## Minimum direct gap, ionisation energy and electron affinity for a set of films with (100) faces

For 11 films with (100) faces, the minimum direct gap, ionisation energy and electron affinity were calculated with WC, using GPAW, and are collected in the table that follows. The structures on which these results rest had been relaxed with r2SCAN beforehand.

\begin{tabular}{lrrrrr}
\hline
crystal & crystal structure & film & minimum direct gap (eV) & ionisation energy (eV) & electron affinity (eV) \\
\hline
Ga5Sb3As2(100) & Imm2 & 8.4 Å & 0.82 & 4.6 & 3.8 \\
Ag2S3(100) & Fdd2 & 6.0 Å & 1.05 & 5.5 & 4.7 \\
Pb2SeS(100) & P4/nmm & 8.6 Å & 1.15 & 4.4 & 3.3 \\
GaTlSe2(100) & I4/mcm & 8.0 Å & 0.93 & 5.7 & 4.9 \\
SiGeO4(100) & Cmmm & 9.1 Å & 2.46 & 7.8 & 5.3 \\
TiO2(100) & rutile & 6.9 Å & 2.14 & 7.8 & 5.6 \\
BaH2(100) & Pnma & 6.6 Å & 2.72 & 4.7 & 2.1 \\
RbO(100) & Immm & 10.4 Å & 1.03 & 2.1 & 1.0 \\
Ga2In3As5(100) & Imm2 & 8.4 Å & 1.07 & 4.9 & 3.8 \\
MgHg2Te3(100) & I-4m2 & 9.2 Å & 1.02 & 5.2 & 4.2 \\
Ga3In2Sb5(100) & Imm2 & 4.4 Å & 1.24 & 4.7 & 3.7 \\
\hline
\end{tabular}

In this table, the ionisation energy and the minimum direct gap show no clear relation to each other. The 4 crystals that contain gallium have a mean minimum direct gap of 1.02 eV, the others one of 1.65 eV.